The 7 single layers below are listed with their net spin moment per atom and work function, computed by LDA in VASP. Structures: relaxed with PBE prior to these calculations.

```
crystal   net moment per atom (μB)  work function (eV)
CrSe2                          0.7               5.644
CrPtSe4                        0.4               5.690
FeNiS2                         0.3               4.929
VPtSe2S2                       0.2               5.671
ZrVSe2S2                       0.2               5.772
NbFeS4                         0.0               5.798
NbCrS4                         0.0               5.900
```

The work function ranges from 4.929 eV for FeNiS2 to 5.900 eV for NbCrS4. A larger work function mostly goes with a smaller net spin moment per atom in these crystals.

A deviation: CrSe2 has work function 5.644 eV and net spin moment per atom 0.7 μB, while FeNiS2 has work function 4.929 eV and net spin moment per atom 0.3 μB. Although the work function of CrSe2 is larger, its net spin moment per atom is larger. Similar work function does not imply similar net spin moment per atom: CrSe2 and VPtSe2S2 have values of work function of 5.644 eV and 5.671 eV, yet values of net spin moment per atom of 0.7 μB and 0.2 μB.